Computed change in volume per atom and distance to the site's neighbours in point defects in crystals that contain copper

I ran r2SCAN calculations in the unnamed plane-wave code for 12 point defects in crystals that contain copper. The table gives the resulting change in volume per atom and distance to the site's neighbours for each of them.

```json
[
  {"crystal": "AlCu", "crystal structure": "C2/m", "defect": "20% Sn", "change in volume (%)": 6.605, "mean distance to neighbours (Å)": 2.81},
  {"crystal": "Cu2SnS3", "crystal structure": "Cc", "defect": "25% Zn", "change in volume (%)": 3.797, "mean distance to neighbours (Å)": 2.36},
  {"crystal": "CuBC4N4", "crystal structure": "P-43m", "defect": "As-doped, cell of 40 atoms", "change in volume (%)": 3.594, "mean distance to neighbours (Å)": 1.64},
  {"crystal": "Cu3PSe4", "crystal structure": "Pmn2_1", "defect": "8.33% Hg", "change in volume (%)": 3.127, "mean distance to neighbours (Å)": 2.68},
  {"crystal": "ZnCu", "crystal structure": "R-3m", "defect": "In-doped, cell of 32 atoms", "change in volume (%)": 2.207, "mean distance to neighbours (Å)": 2.70},
  {"crystal": "Cu3N", "crystal structure": "ReO3 type", "defect": "Mg-doped, cell of 32 atoms", "change in volume (%)": 0.479, "mean distance to neighbours (Å)": 1.98},
  {"crystal": "Sc4Zn2CuIr", "crystal structure": "R-3m", "defect": "Zr-doped, cell of 32 atoms", "change in volume (%)": 0.297, "mean distance to neighbours (Å)": 2.83},
  {"crystal": "CdCu2GeTe4", "crystal structure": "I-42m", "defect": "Ga-doped, cell of 40 atoms", "change in volume (%)": -0.132, "mean distance to neighbours (Å)": 2.69},
  {"crystal": "BaCu3O4", "crystal structure": "Cmmm", "defect": "Li-doped, cell of 32 atoms", "change in volume (%)": -0.364, "mean distance to neighbours (Å)": 1.99},
  {"crystal": "Cu", "crystal structure": "fcc", "defect": "1.85% Be", "change in volume (%)": -0.412, "mean distance to neighbours (Å)": 2.49},
  {"crystal": "GaCuHg2S4", "crystal structure": "I-4", "defect": "10% Ag", "change in volume (%)": -0.551, "mean distance to neighbours (Å)": 2.54},
  {"crystal": "Cu2ZnSnS4", "crystal structure": "I-42m", "defect": "Si-doped, cell of 32 atoms", "change in volume (%)": -2.462, "mean distance to neighbours (Å)": 2.17}
]
```

Of all entries, Zr-doped Sc4Zn2CuIr has the largest distance to the site's neighbours, at 2.83 Å, and As-doped CuBC4N4 the smallest, at 1.64 Å. Sorting the table by distance to the site's neighbours does not bring the change in volume per atom values into any recognizable order. The distance to the site's neighbours of AlCu with 20% Sn (2.81 Å) is close to that of Zr-doped Sc4Zn2CuIr (2.83 Å). Their changes in volume per atom, 6.605 % and 0.297 %, differ clearly.